Selenium vacancies in crystals that contain selenium, gap between filled and empty levels and defect formation energy

The table holds the gap between filled and empty levels and defect formation energy of 17 selenium vacancies in crystals that contain selenium. All values are my own calculations with PBE+D3(BJ), run in GPAW.

\begin{tabular}{lrrrr}
\hline
crystal & crystal structure & defect & gap between filled and empty levels (eV) & defect formation energy (eV) \\
\hline
Hf3Se5S & Cm & Se vacancy (site 1 of 5), cell of 26 atoms & 0.000 & 3.49 \\
W2Mo2TeSe7 & P3m1 & Se vacancy (site 5 of 7), cell of 35 atoms & 0.683 & 3.32 \\
Ga3InSe4 & P3m1 & Se vacancy (site 2 of 4), cell of 31 atoms & 0.301 & 3.06 \\
Al2SeS & P-6m2 & Se vacancy, cell of 31 atoms & 0.825 & 3.05 \\
W3MoSe5S3 & P3m1 & Se vacancy (site 5 of 5), cell of 35 atoms & 0.085 & 3.01 \\
Mo4TeSe3S4 & P3m1 & Se vacancy (site 1 of 3), cell of 35 atoms & 0.000 & 2.94 \\
WMoSe2S2 & P-6m2 & Se vacancy, cell of 23 atoms & 0.340 & 2.86 \\
WSeS & P3m1 & Se vacancy (site 4 of 4), cell of 35 atoms & 0.686 & 2.83 \\
WMo3Se3S5 & P3m1 & Se vacancy (site 2 of 3), cell of 35 atoms & 0.292 & 2.77 \\
Ga8Se7S & P3m1 & Se vacancy (site 4 of 7), cell of 47 atoms & 0.377 & 2.77 \\
ScSb3Te2Se4 & R3m & Se vacancy (next to 3 Sb and 3 Sc), cell of 29 atoms & 0.272 & 2.58 \\
GaSe & R3m & Se vacancy (site 1 of 2), −1.5\% biaxial strain in the (0001) plane, cell of 27 atoms & 0.678 & 2.48 \\
Ga3InTeSe3 & P1 & Se vacancy (site 6 of 6), cell of 31 atoms & 0.303 & 2.13 \\
Bi4Se3 & R-3m & Se vacancy (6-fold site), +0.8\% biaxial strain in the (0001) plane, cell of 27 atoms & 0.000 & 1.54 \\
Ga3InSe2S2 & P3m1 & Se vacancy (next to 3 In), cell of 31 atoms & 0.674 & 1.50 \\
Sn4Se3S5 & Pm & Se vacancy (site 2 of 3), cell of 23 atoms & 0.144 & 1.32 \\
TiSnSe4 & P3m1 & Se vacancy (site 2 of 4), cell of 23 atoms & 0.000 & 1.28 \\
\hline
\end{tabular}

The gap between filled and empty levels and the defect formation energy appear unrelated here. A similar gap between filled and empty levels does not mean a similar defect formation energy here: the Se vacancy in Ga3InSe4 has 0.301 eV and 3.06 eV, the Se vacancy in Ga3InTeSe3 has 0.303 eV and 2.13 eV.

I treat the defects as neutral and give their energies for atoms exchanged with the pure elements.